Crystals that contain phosphorus: mean nearest-neighbour distance and density

The table lists the mean nearest-neighbour distance and density of 11 crystals that contain phosphorus, calculated with PBE in VASP. Unlike the other columns, the mean atomic mass is determined by the formula alone.

```
crystal,mean nearest-neighbour distance (Å),density (g/cm³),mean atomic mass (u)
MoP2O8 (Pnnm),1.5720,3.09,25.99
Na5Sb5P6H2 (Cm),2.4746,3.53,50.65
CdP2O6 (C2/c),1.6056,3.68,30.04
Al5GaIn6As2P10 (P1),2.4411,3.92,56.38
AlBSbP (P3m1),2.1702,3.99,47.63
Ga2BSbP2 (P3m1),2.3152,4.53,55.66
Ga6Sb3As2P (Pm),2.5116,5.09,80.37
La4P2O3 (P-6m2),2.5747,5.56,73.95
In2PTe (Imma),2.7930,5.67,97.05
Cr2PdRuP4 (P-3m1),2.3596,6.59,54.42
Ta2Nb4AsP5 (Cm),2.5451,8.22,80.28
```

In general, the density is higher where the mean atomic mass is higher, although the trend is not strict. The tendency does not hold for Ga6Sb3As2P and Cr2PdRuP4. Although Ga6Sb3As2P has a higher mean atomic mass (80.37 u, against 54.42 u for Cr2PdRuP4), its density of 5.09 g/cm³ is lower than the 6.59 g/cm³ of Cr2PdRuP4.

That Ga6Sb3As2P is less dense than Cr2PdRuP4 while having heavier atoms is explained by the volume per atom alone. It amounts to 26.22 Å³ for Ga6Sb3As2P, whereas Cr2PdRuP4 has 13.72 Å³. A further exception concerns In2PTe and Ta2Nb4AsP5. In2PTe has the higher mean atomic mass (97.05 u against 80.28 u), yet its density (5.67 g/cm³) is lower than that of Ta2Nb4AsP5 (8.22 g/cm³). In comparison with Ta2Nb4AsP5, the crystal In2PTe has heavier atoms yet a lower density. The reason is the volume per atom: 28.41 Å³ for In2PTe and 16.22 Å³ for Ta2Nb4AsP5. The density ranges from 3.09 g/cm³ for MoP2O8 to 8.22 g/cm³ for Ta2Nb4AsP5.